## Computed maximum shift of a host atom and density of states near the Fermi level of selected point defects in crystals that contain carbon

The table lists the maximum shift of a host atom and density of states near the Fermi level of 15 point defects in crystals that contain carbon, calculated with PBEsol in Quantum ESPRESSO.

| crystal | crystal structure | defect | max. shift of a host atom (Å) | DOS within 0.4 eV of the Fermi level (states/eV per atom) |
|---|---|---|---|---|
| HfNbCN | R3m | C-on-N antisite, cell of 28 atoms | 0.039 | 0.303 |
| Zr2AlC | P6_3/mmc | C vacancy, cell of 31 atoms | 0.063 | 0.482 |
| NbMo3CN3 | P3m1 | N vacancy (site 1 of 3), cell of 31 atoms | 0.072 | 0.435 |
| Zr3CN | R-3 | O interstitial, cell of 31 atoms | 0.078 | 0.482 |
| Zr2Hf2C3 | R3m | C vacancy (site 2 of 3), cell of 27 atoms | 0.082 | 0.441 |
| NbC | rock salt | C vacancy, cell of 53 atoms | 0.085 | 0.390 |
| Hf4CN2 | Cmme | N vacancy (site 2 of 2), cell of 27 atoms | 0.086 | 0.463 |
| Ti2CO | R-3m | C vacancy, cell of 27 atoms | 0.089 | 0.489 |
| TaNb3C4 | Pm-3m | C vacancy (next to 6 Nb), cell of 31 atoms | 0.106 | 0.362 |
| GaMo2C | P6_3/mmc | C vacancy, cell of 31 atoms | 0.111 | 0.529 |
| Nb6CN2 | P-3m1 | C interstitial, cell of 37 atoms | 0.166 | 0.420 |
| TaSiC2 | P3m1 | Si-on-Ta antisite (site 1 of 3), cell of 36 atoms | 0.193 | 0.336 |
| Ti5Si3C | P6_3/mcm | Si-on-C antisite, cell of 36 atoms | 0.222 | 0.558 |
| Si3Ge3C2 | P3m1 | Si-on-C antisite (next to 3 Ge and 1 Si), cell of 32 atoms | 0.236 | 0.144 |
| TiNbC2 | P4/mmm | O interstitial, cell of 33 atoms | 0.293 | 0.305 |

The largest maximum shift of a host atom belongs to the O interstitial in TiNbC2, at 0.293 Å, while the C-on-N antisite in HfNbCN has the smallest, at 0.039 Å. The maximum shift of a host atom does not follow the density of states near the Fermi level in any clear way for these crystals. Taking the 3 crystals that contain silicon separately, their mean maximum shift of a host atom is 0.217 Å, compared with 0.106 Å for the remaining crystals. Although the C-on-N antisite in HfNbCN and the O interstitial in TiNbC2 are close in density of states near the Fermi level (0.303 states/eV per atom against 0.305 states/eV per atom), their maximum shifts of a host atom are clearly apart: 0.039 Å for the C-on-N antisite in HfNbCN and 0.293 Å for the O interstitial in TiNbC2.